Volume per atom and density of crystals that contain zinc

The table lists the volume per atom and density of 16 crystals that contain zinc, calculated with PBE in GPAW.

| crystal | structure | volume per atom (Å³) | density (g/cm³) |
|---|---|---|---|
| ZnSnO3 | R32 | 11.79 | 6.54 |
| ZnCuO2 | P3m1 | 12.10 | 5.52 |
| MgZn2CdO4 | Amm2 | 13.94 | 4.94 |
| MgZn2Cd3O6 | P3m1 | 14.47 | 5.63 |
| ZnSO4 | I-4 | 15.90 | 2.81 |
| ZnS | P6_3mc | 20.16 | 4.01 |
| Zn5PbS6 | P3m1 | 22.14 | 4.54 |
| BaZn2Ga2 | P4/nmm | 22.69 | 5.97 |
| Zn3TeSeS | Cm | 24.07 | 5.00 |
| Zn2Hg2SeS3 | Pm | 24.26 | 6.05 |
| ZnPb2 | I4/mcm | 26.45 | 10.04 |
| Zn8Te5Se2S | Pm | 26.59 | 5.27 |
| CsZn2 | cubic Laves | 31.40 | 4.65 |
| K4ZnP2 | R-3m | 34.66 | 1.94 |
| K2ZnTe2 | Ibam | 36.43 | 3.64 |
| Ba2ZnBi2 | Ibam | 38.63 | 6.52 |

The density ranges from 1.94 g/cm³ for K4ZnP2 to 10.04 g/cm³ for ZnPb2. The density does not follow the volume per atom in any clear way for these crystals. Density can be written as mean atomic mass divided by volume per atom, and with units of u and Å³ the conversion factor to g/cm³ is 1.6605. Although their volume per atom is almost identical, at 26.45 Å³ for ZnPb2 and 26.59 Å³ for Zn8Te5Se2S, the two differ clearly in density, with 10.04 g/cm³ and 5.27 g/cm³.

PBE usually gives volumes slightly larger than measured, and so densities slightly too low.